We calculated the maximum gap near the Fermi level and maximum atomic spin moment of 7 point defects in crystals that contain aluminium. The calculations used PBE+D4 and were run in CP2K. Relaxation of the structures was done earlier, with PBEsol.

| crystal | crystal structure | defect | max. gap near the Fermi level (eV) | max. spin moment of an atom (μB) |
|---|---|---|---|---|
| GaAlN2 | P3m1 | Ga-on-N antisite (next to 3 Al and 1 Ga), cell of 36 atoms | 1.18 | 1.45 |
| Al2O3 | C2/m | 8.33% N | 2.65 | 0.88 |
| LiAlO2 | R-3m | H interstitial, cell of 29 atoms | 2.78 | 0.85 |
| AlN | wurtzite | C-doped, +0.75% biaxial strain in the (0001) plane, cell of 36 atoms | 3.51 | 0.58 |
| AlGaIn2O6 | R3 | In vacancy (site 1 of 2), cell of 39 atoms | 2.06 | 0.54 |
| Al3InO6 | R3 | Al vacancy (site 3 of 3), cell of 39 atoms | 3.62 | 0.40 |
| AlSb | zinc blende | Al-on-Sb antisite, cell of 32 atoms | 0.92 | 0.00 |

The data give no clear trend between the maximum gap near the Fermi level and the maximum atomic spin moment.